Mean nearest-neighbour distance, formation energy and density of states near the Fermi level for a set of crystals that contain aluminium

All mean nearest-neighbour distance, formation energy and density of states near the Fermi level values in the following table come from r2SCAN calculations in VASP 6.6.1. The table covers 10 crystals that contain aluminium.

```
crystal        structure  mean nearest-neighbour distance (Å)  formation energy (eV/atom)  DOS within 0.2 eV of the Fermi level (states/eV per atom)
AlInSb2N4          P-4m2                                2.107                      0.2227                                                        0.3
Al2Co       antifluorite                                2.428                     -0.2181                                                        0.6
AlNi             WC type                                2.462                     -0.4759                                                        0.4
Al3Co2Ru          P4/mmm                                2.487                     -0.6143                                                        0.3
Al2Ni5Cu          I4/mmm                                2.487                     -0.4078                                                        0.7
AlRu3               Immm                                2.516                     -0.1744                                                        0.9
AlP            rock salt                                2.521                     -0.3756                                                        0.3
Al3NiRhIr           P4mm                                2.538                     -0.9668                                                        0.4
Al4NiPt2Rh          Cmmm                                2.551                     -0.9540                                                        0.4
Al4NiPt2Ru          Cmmm                                2.554                     -0.9036                                                        0.3
```

Crystals with a larger mean nearest-neighbour distance mostly have a lower formation energy. Compare AlRu3 with AlNi: with mean nearest-neighbour distance values of 2.516 Å and 2.462 Å, the mean nearest-neighbour distance of AlRu3 is larger. Its formation energy, however, is higher, at -0.1744 eV/atom against -0.4759 eV/atom.

The same happens with AlP and Al3Co2Ru. Although the mean nearest-neighbour distance of AlP is larger than that of Al3Co2Ru (2.521 Å and 2.487 Å), the formation energy of AlP is higher: -0.3756 eV/atom compared with -0.6143 eV/atom. AlP and Al3NiRhIr have nearly the same mean nearest-neighbour distance (2.521 Å and 2.538 Å) but clearly different formation energies (-0.3756 eV/atom and -0.9668 eV/atom). Of all entries, AlInSb2N4 has the highest formation energy, at 0.2227 eV/atom, and Al3NiRhIr the lowest, at -0.9668 eV/atom. If I take only the 5 crystals that contain nickel, the mean formation energy is -0.7416 eV/atom. Without them it is -0.2319 eV/atom.